# Computed minimum direct gap, electron affinity and ionisation energy: films that contain sodium

Using GPAW with HSE06@PBE, we computed minimum direct gap, electron affinity and ionisation energy for 7 films that contain sodium. The values follow. These calculations use structures relaxed with PBE.

| crystal | crystal structure | film | minimum direct gap (eV) | electron affinity (eV) | ionisation energy (eV) |
|---|---|---|---|---|---|
| Na2LiF3(10-10) | P-3m1 | 5.5 Å | 7.9 | 1.51 | 9.3 |
| NaF(001) | rock salt | 4.7 Å | 7.5 | 1.06 | 8.6 |
| Na4SnS4(001) | P-42_1c | 3.5 Å | 3.1 | 3.27 | 6.4 |
| NaBiTe2(11-20) | R-3m | 4.5 Å | 2.3 | 3.06 | 5.2 |
| Na2S(110) | antifluorite | 7.0 Å | 3.1 | 2.29 | 5.2 |
| NaS(11-20) | P6_3/mmc | 6.8 Å | 2.4 | 2.51 | 4.8 |
| NaLaO2(110) | – | 8 Å, La at the surface | 3.0 | 1.44 | 4.4 |

Values of minimum direct gap run from 2.3 eV (NaBiTe2(11-20)) up to 7.9 eV (Na2LiF3(10-10)). Crystals whose minimum direct gap is larger tend to have a higher ionisation energy as well. An exception: NaLaO2(110) has the larger minimum direct gap (3.0 eV against 2.3 eV for NaBiTe2(11-20)) but a lower ionisation energy (4.4 eV against 5.2 eV).